### Computed band gap and volume per atom in crystals of three elements

For 11 crystals of three elements I calculated the band gap and volume per atom with LAK, using VASP. The results are in the table.

| crystal | band gap (eV) | volume per atom (Å³) |
|---|---|---|
| TiTa2Co9 (P4/mmm) | 0.00 | 12.02 |
| W5Mo2N7 (P-6m2) | 0.00 | 10.41 |
| Si2SnC (Fmm2) | 0.31 | 19.10 |
| AlBP2 (P-4m2) | 1.42 | 16.09 |
| CsSrF3 (R-3c) | 7.04 | 21.50 |
| ZrTiN2 (P4/mmm) | 0.00 | 11.22 |
| FeNiSi4 (P4/mmm) | 0.00 | 12.99 |
| Al2InF9 (P-3m1) | 6.40 | 13.55 |
| TiBiO3 (cubic perovskite) | 0.00 | 12.69 |
| LiAgS (half-Heusler) | 1.34 | 18.89 |
| Ti3WSi4 (Pmm2) | 0.00 | 14.95 |

There was a general tendency for a larger volume per atom to go with a larger band gap. Si2SnC and Al2InF9 did not fit this. The volume per atom of Si2SnC was larger (19.10 Å³ against 13.55 Å³), but its band gap was smaller, 0.31 eV against 6.40 eV. Taking only the 4 crystals that contain titanium, I got a mean volume per atom of 12.72 Å³. The others gave a mean of 16.08 Å³.